We report the mean nearest-neighbour distance and density of 9 crystals that contain titanium. The values were obtained from PBE calculations in CP2K 2026.2. The column for mean atomic mass is derived from the formula, not from the calculations.

```
crystal     structure  mean atomic mass (u)  mean nearest-neighbour distance (Å)  density (g/cm³)
KScTi2O6        I-42m                  27.6                               2.0590              4.1
TiCrCN         P4/mmm                  31.5                               2.0908              5.5
TiNbN2           C2/m                  42.2                               2.1318              6.8
SrMgHfTiO6      F-43m                  43.4                               2.1360              5.7
NaLaHfTiO6      F-43m                  48.4                               2.1352              6.3
Ti2TaNbSi8       Amm2                  49.5                               2.5191              5.6
TiRu2BiO6          R3                  55.5                               2.0300              7.6
TiAlCoRh         P4mm                  59.2                               2.5609              7.3
Ti2W3            Fmmm                 129.5                               2.7385             13.3
```

In most cases, the crystals with the higher density also have the higher mean atomic mass. The tendency does not hold for TiNbN2 and Ti2TaNbSi8. Although TiNbN2 has a higher density, 6.8 g/cm³ compared with 5.6 g/cm³, its mean atomic mass of 42.2 u is lower than the 49.5 u of Ti2TaNbSi8. Ti2TaNbSi8 is less dense than TiNbN2 despite heavier atoms. Its volume per atom is 14.7 Å³, whereas that of TiNbN2 is 10.3 Å³. Density is the ratio of mean atomic mass to volume per atom. The larger volume of Ti2TaNbSi8 therefore explains its lower density.

The volumes from PBE are usually slightly larger than measured. Consequently, the densities are slightly underestimated.